**Crystals that contain germanium and their effective hole mass and band gap**

The table below lists 11 crystals that contain germanium with their effective hole mass and band gap. All values were calculated with LDA in GPAW. We did not relax the structures with the same method. They had already been relaxed with PBEsol.

\begin{tabular}{lrr}
\hline
crystal & hole mass (mₑ) & band gap (eV) \\
\hline
SiGeSn2O8 (Pmmm) & 1.7 & 1.00 \\
Si2GePbO8 (C2/m) & 1.4 & 1.30 \\
ZrSi2GeO8 (P2/m) & 1.6 & 1.38 \\
GeSb2O6 (P-31m) & 0.6 & 1.46 \\
Zn3Si2GeN6 (C2/m) & 0.7 & 1.46 \\
SiGe2SnO8 (Pm) & 1.3 & 1.68 \\
ZrSiGe4N8 (R3m) & 0.8 & 1.86 \\
GeO2 (R32) & 1.9 & 3.24 \\
Mg2GeO4 (spinel) & 0.9 & 3.24 \\
BaGeO3 (P6\_3mc) & 2.1 & 3.53 \\
Si3GeO8 (P2/m) & 1.3 & 3.80 \\
\hline
\end{tabular}

Among these crystals, BaGeO3 has the largest effective hole mass (2.1 mₑ) and GeSb2O6 the smallest (0.6 mₑ). We do not see any clear link between band gap and effective hole mass for these crystals.

These results say nothing about whether each crystal can be made. A few of them exist only on paper.